# Calculated distance to the site's neighbours and maximum atomic spin moment across nitrogen-doped crystals

We run VASP with PBE on 7 nitrogen-doped crystals and report their calculated distance to the site's neighbours and maximum atomic spin moment in the table.

<table>
<tr><th>crystal</th><th>crystal structure</th><th>defect</th><th>mean distance to neighbours (Å)</th><th>max. spin moment of an atom (μB)</th></tr>
<tr><td>NaTlO2</td><td>R-3m</td><td>N-doped, cell of 28 atoms</td><td>2.469</td><td>0.465</td></tr>
<tr><td>TiO2</td><td>I4_1/amd</td><td>N-doped, cell of 30 atoms</td><td>2.006</td><td>0.475</td></tr>
<tr><td>TeO2</td><td>P4_32_12</td><td>N-doped, cell of 24 atoms</td><td>1.993</td><td>0.353</td></tr>
<tr><td>Zn2Ni3O8</td><td>P6_3mc</td><td>N-doped, cell of 26 atoms</td><td>1.864</td><td>0.149</td></tr>
<tr><td>SiO2</td><td>C2/c</td><td>N-doped, cell of 24 atoms</td><td>1.698</td><td>0.566</td></tr>
<tr><td>TiSiO4</td><td>C2</td><td>N-doped, cell of 36 atoms</td><td>1.698</td><td>0.533</td></tr>
<tr><td>Cu2PHO5</td><td>Pnnm</td><td>N-doped, cell of 36 atoms</td><td>1.672</td><td>0.652</td></tr>
</table>

- A larger maximum atomic spin moment tends to go with a smaller distance to the site's neighbours in this set.
- One exception involves N-doped NaTlO2 and N-doped Zn2Ni3O8. The maximum atomic spin moment of N-doped NaTlO2 is larger (0.465 μB against 0.149 μB), but its distance to the site's neighbours is larger (2.469 Å against 1.864 Å).
- The distance to the site's neighbours reaches its maximum for N-doped NaTlO2 (2.469 Å) and its minimum for N-doped Cu2PHO5 (1.672 Å).